The table lists the band gap, electron affinity, surface energy and ionisation energy of 9 films that contain selenium, calculated with LDA in SIESTA.

| crystal | crystal structure | film | band gap (eV) | electron affinity (eV) | surface energy (J/m²) | ionisation energy (eV) |
|---|---|---|---|---|---|---|
| MgZnSe2(10-10) | P6_3mc | 10.8 Å | 1.794 | 4.1 | 0.638 | 5.85 |
| Zn2SeS(11-20) | P3m1 | 7.8 Å | 2.642 | 3.7 | 0.556 | 6.31 |
| Cd2TeSe(100) | Pmn2_1 | 6.7 Å | 1.575 | 4.0 | 0.436 | 5.62 |
| CdSe(110) | zinc blende | 10.8 Å | 1.307 | 4.6 | 0.478 | 5.93 |
| Sc2SeC(11-20) | R3m | 5.6 Å | 0.899 | 2.7 | 0.943 | 3.56 |
| Zn2TeSe(11-20) | R3m | 8.3 Å | 1.883 | 3.8 | 0.454 | 5.66 |
| HgSe(110) | zinc blende | 13.0 Å | 0.436 | 5.0 | 0.358 | 5.41 |
| Bi2SeO2(101) | I4/mmm | 7.4 Å | 1.551 | 3.3 | 0.715 | 4.88 |
| MgZnSeS(11-20) | P3m1 | 12.1 Å | 2.534 | 3.6 | 0.524 | 6.11 |

The electron affinity tends to fall as the surface energy rises. The tendency does not hold for MgZnSe2(10-10) and Zn2TeSe(11-20). Although MgZnSe2(10-10) has the higher surface energy of the two (0.638 J/m², 0.454 J/m²), its electron affinity of 4.1 eV is larger than the 3.8 eV of Zn2TeSe(11-20). At 0.943 J/m², the surface energy of Sc2SeC(11-20) is the highest in the table. That of HgSe(110), 0.358 J/m², is the lowest.